This entry records mean nearest-neighbour distance and work function of 11 films that contain tin. The values were calculated with LDA, using VASP.

```
crystal            crystal structure                     film  mean nearest-neighbour distance (Å)  work function (eV)
YSn3(111)                 Cu3Au type                   10.6 Å                               3.1092               4.115
LiAuSn2(10-10)                 P-3m1                    7.4 Å                               2.6673               3.775
AuSn2(111)                  fluorite                   15.3 Å                               2.8441               4.330
Sn2Sb3As5(11-20)                   –  10 Å, Sn at the surface                               2.7248               4.782
Pd2GeSn(100)                  Pmn2_1                    7.1 Å                               2.4954               4.713
CaMg2Sn3(100)                      –  11 Å, Ca at the surface                               2.9223               2.949
Ni3Sn(0001)                 P6_3/mmc                    6.3 Å                               2.4996               5.016
CuAuSn2(010)                    Pnnm                    7.2 Å                               2.6169               4.545
Mg5Al6Sn4(11-20)                   –   7 Å, Sn at the surface                               2.8284               3.881
In2CuIrSn2(11-20)               R-3m                    6.7 Å                               2.6627               4.619
Cu3Sn(100)                      Pmmn                    4.2 Å                               2.5493               4.804
```

In most pairs of crystals, the one with the larger mean nearest-neighbour distance had the smaller work function. Against this tendency, AuSn2(111) had a larger mean nearest-neighbour distance than LiAuSn2(10-10) (2.8441 Å and 2.6673 Å) but a larger work function (4.330 eV and 3.775 eV). Of the crystals listed, Ni3Sn(0001) had the largest work function, 5.016 eV, and CaMg2Sn3(100) the smallest work function, 2.949 eV.